Calculated distance to the site's neighbours and change in volume per atom of point defects in crystals that contain carbon

In this example, 7 point defects in crystals that contain carbon are compared. Their distance to the site's neighbours and change in volume per atom were calculated with PET-OMat-S, using UPET.

```
crystal,crystal structure,defect,mean distance to neighbours (Å),change in volume (%)
SiC,zinc blende,6.25% N,1.91,-0.91
GeSiC2,P-4m2,"N-doped, cell of 32 atoms",1.94,-0.78
CuCSN,R3m,"Mn-doped, cell of 32 atoms",1.97,1.73
Si5SnC6,P3m1,"Al-doped, cell of 48 atoms",2.01,0.80
TiSi5C6,P3m1,16.7% B,2.16,2.14
V3WC4,Pm-3m,6.25% B,2.16,0.41
Ti2NbCN2,Immm,10% P,2.37,3.82
```

The smallest change in volume per atom in this set, −0.91 %, belongs to SiC with 6.25% N, and the largest change in volume per atom, 3.82 %, belongs to Ti2NbCN2 with 10% P. It can be seen that distance to the site's neighbours and change in volume per atom mostly rise together: the crystals with a larger distance to the site's neighbours usually have a larger change in volume per atom. An exception to this tendency is formed by V3WC4 with 6.25% B and Mn-doped CuCSN. The distance to the site's neighbours of V3WC4 with 6.25% B is larger (2.16 Å against 1.97 Å), yet its change in volume per atom (0.41 %) is smaller than that of Mn-doped CuCSN (1.73 %). The table can be split into the 4 crystals that contain silicon and the rest. The mean change in volume per atom is 0.31 % for the first group and 1.99 % for the second.